Density of states near the Fermi level, outward shift of the neighbours and defect formation energy of point defects in crystals that contain molybdenum

Below are calculated values of density of states near the Fermi level, outward shift of the neighbours and defect formation energy for 20 point defects in crystals that contain molybdenum. The calculations used r2SCAN in the unnamed code.

```json
[
  {"crystal": "TiMoSi2C4", "crystal structure": "P3m1", "defect": "C-on-Si antisite (site 2 of 2), cell of 32 atoms", "DOS within 0.4 eV of the Fermi level (states/eV per atom)": 0.3, "mean outward shift of neighbours (Å)": -0.200, "defect formation energy (eV)": 4.5},
  {"crystal": "NiMoP2", "crystal structure": "P6_3/mmc", "defect": "Mo-on-P antisite, cell of 32 atoms", "DOS within 0.4 eV of the Fermi level (states/eV per atom)": 0.3, "mean outward shift of neighbours (Å)": 0.165, "defect formation energy (eV)": 3.9},
  {"crystal": "WMo", "crystal structure": "C2/m", "defect": "Mo vacancy (next to 4 Mo and 4 W), cell of 23 atoms", "DOS within 0.4 eV of the Fermi level (states/eV per atom)": 0.5, "mean outward shift of neighbours (Å)": -0.011, "defect formation energy (eV)": 3.5},
  {"crystal": "W3MoSi8", "crystal structure": "P2/m", "defect": "W vacancy (site 2 of 2), cell of 23 atoms", "DOS within 0.4 eV of the Fermi level (states/eV per atom)": 0.1, "mean outward shift of neighbours (Å)": -0.054, "defect formation energy (eV)": 3.4},
  {"crystal": "TiNb2MoSi8", "crystal structure": "C222", "defect": "Nb vacancy, cell of 23 atoms", "DOS within 0.4 eV of the Fermi level (states/eV per atom)": 0.3, "mean outward shift of neighbours (Å)": -0.080, "defect formation energy (eV)": 3.3},
  {"crystal": "V5Mo", "crystal structure": "P-3m1", "defect": "Mo vacancy, cell of 35 atoms", "DOS within 0.4 eV of the Fermi level (states/eV per atom)": 1.4, "mean outward shift of neighbours (Å)": -0.138, "defect formation energy (eV)": 3.1},
  {"crystal": "RuMo", "crystal structure": "WC type", "defect": "Ru vacancy, +1.2% biaxial strain in the (0001) plane, cell of 35 atoms", "DOS within 0.4 eV of the Fermi level (states/eV per atom)": 0.9, "mean outward shift of neighbours (Å)": -0.004, "defect formation energy (eV)": 3.0},
  {"crystal": "Re3MoTe4S4", "crystal structure": "R3m", "defect": "Mo-on-Te antisite (next to 3 Re), cell of 48 atoms", "DOS within 0.4 eV of the Fermi level (states/eV per atom)": 0.3, "mean outward shift of neighbours (Å)": 0.034, "defect formation energy (eV)": 3.0},
  {"crystal": "Ti2MoSi2", "crystal structure": "P4/mbm", "defect": "Mo vacancy, cell of 39 atoms", "DOS within 0.4 eV of the Fermi level (states/eV per atom)": 0.5, "mean outward shift of neighbours (Å)": -0.051, "defect formation energy (eV)": 2.9},
  {"crystal": "W2MoSi6", "crystal structure": "C2/m", "defect": "Si vacancy (next to 3 Mo, 5 Si and 2 W), cell of 26 atoms", "DOS within 0.4 eV of the Fermi level (states/eV per atom)": 0.3, "mean outward shift of neighbours (Å)": -0.014, "defect formation energy (eV)": 2.8},
  {"crystal": "CrMoCN", "crystal structure": "P-6m2", "defect": "Mo vacancy, cell of 31 atoms", "DOS within 0.4 eV of the Fermi level (states/eV per atom)": 0.4, "mean outward shift of neighbours (Å)": 0.002, "defect formation energy (eV)": 2.7},
  {"crystal": "WMoSi2Ge2", "crystal structure": "Cmmm", "defect": "W vacancy, cell of 35 atoms", "DOS within 0.4 eV of the Fermi level (states/eV per atom)": 0.1, "mean outward shift of neighbours (Å)": -0.044, "defect formation energy (eV)": 2.4},
  {"crystal": "Zr3WMo2N6", "crystal structure": "R3", "defect": "Mo-on-Zr antisite (site 2 of 3), cell of 36 atoms", "DOS within 0.4 eV of the Fermi level (states/eV per atom)": 0.3, "mean outward shift of neighbours (Å)": -0.026, "defect formation energy (eV)": 2.3},
  {"crystal": "Al10WMo", "crystal structure": "P312", "defect": "Al vacancy (site 4 of 5), cell of 35 atoms", "DOS within 0.4 eV of the Fermi level (states/eV per atom)": 0.3, "mean outward shift of neighbours (Å)": -0.033, "defect formation energy (eV)": 2.1},
  {"crystal": "ZrHf2MoPb2", "crystal structure": "Immm", "defect": "Pb-on-Hf antisite, cell of 36 atoms", "DOS within 0.4 eV of the Fermi level (states/eV per atom)": 0.6, "mean outward shift of neighbours (Å)": 0.066, "defect formation energy (eV)": 1.9},
  {"crystal": "CrMo3N4", "crystal structure": "P-6m2", "defect": "Cr vacancy, cell of 31 atoms", "DOS within 0.4 eV of the Fermi level (states/eV per atom)": 0.4, "mean outward shift of neighbours (Å)": 0.064, "defect formation energy (eV)": 1.2},
  {"crystal": "Al8Mo3", "crystal structure": "C2/m", "defect": "Mo vacancy (12-fold site), cell of 32 atoms", "DOS within 0.4 eV of the Fermi level (states/eV per atom)": 0.2, "mean outward shift of neighbours (Å)": -0.018, "defect formation energy (eV)": 1.0},
  {"crystal": "MoB2", "crystal structure": "P6_3/mmc", "defect": "B vacancy (site 2 of 3), cell of 47 atoms", "DOS within 0.4 eV of the Fermi level (states/eV per atom)": 0.3, "mean outward shift of neighbours (Å)": -0.045, "defect formation energy (eV)": 0.4},
  {"crystal": "WMo7N8", "crystal structure": "Pmm2", "defect": "Mo vacancy (site 5 of 5), cell of 31 atoms", "DOS within 0.4 eV of the Fermi level (states/eV per atom)": 0.4, "mean outward shift of neighbours (Å)": 0.003, "defect formation energy (eV)": -0.1},
  {"crystal": "TaWMoN3", "crystal structure": "R3", "defect": "Ta-on-Mo antisite, cell of 24 atoms", "DOS within 0.4 eV of the Fermi level (states/eV per atom)": 0.4, "mean outward shift of neighbours (Å)": -0.022, "defect formation energy (eV)": -1.9}
]
```

The highest defect formation energy here is 4.5 eV, for the C-on-Si antisite in TiMoSi2C4. The lowest is −1.9 eV, for the Ta-on-Mo antisite in TaWMoN3. No clear link between defect formation energy and outward shift of the neighbours appears here. Split the table into the 5 crystals that contain nitrogen and the rest. The mean defect formation energy is 0.8 eV for the first group and 2.7 eV for the second. The energies given are for neutral defects. Atoms are taken from or returned to the pure elements.